Calculated values of density, formation energy and volume per atom for crystals of space group Imm2 that contain silicon

For 16 crystals of space group Imm2 that contain silicon, the following table gives the density, formation energy and volume per atom. These values come from calculations with PBEsol, carried out in VASP 6.6.1. Unlike the other columns, the mean atomic mass is not computed from the calculations. It is fixed by the formula alone.

| crystal | density (g/cm³) | formation energy (eV/atom) | volume per atom (Å³) | mean atomic mass (u) |
|---|---|---|---|---|
| TaSi4C5 | 5.32 | -0.0439 | 11.03 | 35.33 |
| Ta3Nb2Si4C | 9.24 | -0.1899 | 15.32 | 85.30 |
| W4Si7Ge | 10.24 | -0.3847 | 13.57 | 83.72 |
| TaW3Si7Ge | 10.04 | -0.4027 | 13.81 | 83.47 |
| VW3Si7Ge | 9.02 | -0.4159 | 13.37 | 72.64 |
| NbW3Si7Ge | 9.16 | -0.4264 | 13.81 | 76.14 |
| W3MoSi7Ge | 9.36 | -0.4265 | 13.55 | 76.39 |
| CoNi3RuSi10 | 5.18 | -0.5010 | 13.18 | 41.13 |
| Co3PtRuSi10 | 6.14 | -0.5178 | 13.58 | 50.25 |
| Cd2SiH2O5 | 3.99 | -1.6085 | 13.93 | 33.49 |
| SnSiO4 | 2.78 | -2.0737 | 21.02 | 35.13 |
| Ti3SiO4 | 4.81 | -2.2225 | 10.18 | 29.46 |
| TiWSi2O8 | 6.18 | -2.5616 | 9.31 | 34.66 |
| HfTaSiO6 | 9.28 | -2.6450 | 9.62 | 53.72 |
| Hf2WSiO8 | 8.92 | -2.8474 | 10.81 | 58.07 |
| ZrSiO4 | 2.12 | -3.0549 | 23.92 | 30.55 |

The volume per atom ranges from 9.31 Å³ for TiWSi2O8 up to 23.92 Å³ for ZrSiO4, so these two crystals mark the smallest and the largest volume per atom in the table. No clear trend emerges when the density is set against the volume per atom for the crystals listed here. The density of a crystal is its mean atomic mass divided by its volume per atom. With the mass in u and the volume in Å³, multiplying this ratio by 1.6605 gives the density in g/cm³. Although TaW3Si7Ge and Cd2SiH2O5 hardly differ in volume per atom (13.81 Å³ and 13.93 Å³), they are clearly apart in density, the values being 10.04 g/cm³ for TaW3Si7Ge and 3.99 g/cm³ for Cd2SiH2O5.